# Calculated lattice parameter a and minimum optical phonon frequency of crystals with the spinel structure

The following table gives calculated values for 7 crystals with the spinel structure: the lattice parameter a and minimum optical phonon frequency, obtained with PET-MAD-S 1.6 in UPET.

| crystal | a (Å) | min. optical phonon at Γ (cm⁻¹) |
|---|---|---|
| Na2WSe4 | 11.592 | 34.4 |
| Na2WS4 | 11.061 | 52.3 |
| MgIn2S4 | 10.796 | 55.2 |
| MgAl2Se4 | 10.753 | 91.6 |
| CaIn2O4 | 9.272 | 95.5 |
| MgSc2S4 | 10.662 | 103.0 |
| MgAl2S4 | 10.194 | 138.6 |

As a tendency, a higher minimum optical phonon frequency goes with a smaller lattice parameter a. A few crystals may depart from it. The trend does not hold for MgSc2S4 and CaIn2O4. Although MgSc2S4 has the higher minimum optical phonon frequency, 103.0 cm⁻¹ compared with 95.5 cm⁻¹, its lattice parameter a of 10.662 Å is larger than that of CaIn2O4, 9.272 Å. If we take only the 4 crystals that contain magnesium, the mean minimum optical phonon frequency is 97.1 cm⁻¹. The crystals outside this group give a mean of 60.7 cm⁻¹.